# Elastic constant C12, elastic constant C33 and volume per atom for a set of crystals of space group P-3m1

For 8 crystals of space group P-3m1, the table gives the elastic constant C12, elastic constant C33 and volume per atom as calculated with PET-MAD-S 1.6 in UPET.

| crystal | C12 (GPa) | C33 (GPa) | volume per atom (Å³) |
|---|---|---|---|
| Ba2MgBr6 | 30 | 35.38 | 34.2 |
| BaPb2As2 | 50 | 50.85 | 32.8 |
| Ba2MgCl6 | 37 | 44.17 | 29.0 |
| Na2PtSi2 | 19 | 313.83 | 28.8 |
| Ba2NbSbS6 | 24 | 49.83 | 26.3 |
| Ge3SeS2 | 26 | 86.71 | 20.7 |
| Ba2MgF6 | 73 | 93.82 | 16.5 |
| Ba3TiSn2O9 | 89 | 306.45 | 13.7 |

Highest value of elastic constant C33: Na2PtSi2, 313.83 GPa. Lowest value: Ba2MgBr6, 35.38 GPa. A higher elastic constant C33 generally goes with a smaller volume per atom. An exception: Na2PtSi2, with a higher elastic constant C33 than Ge3SeS2 (313.83 GPa against 86.71 GPa), has a volume per atom of 28.8 Å³, which is larger than the 20.7 Å³ of Ge3SeS2. Series with one element going down a group: Ba2MgF6 93.82 GPa, Ba2MgCl6 44.17 GPa, Ba2MgBr6 35.38 GPa. The elastic constant C33 falls throughout.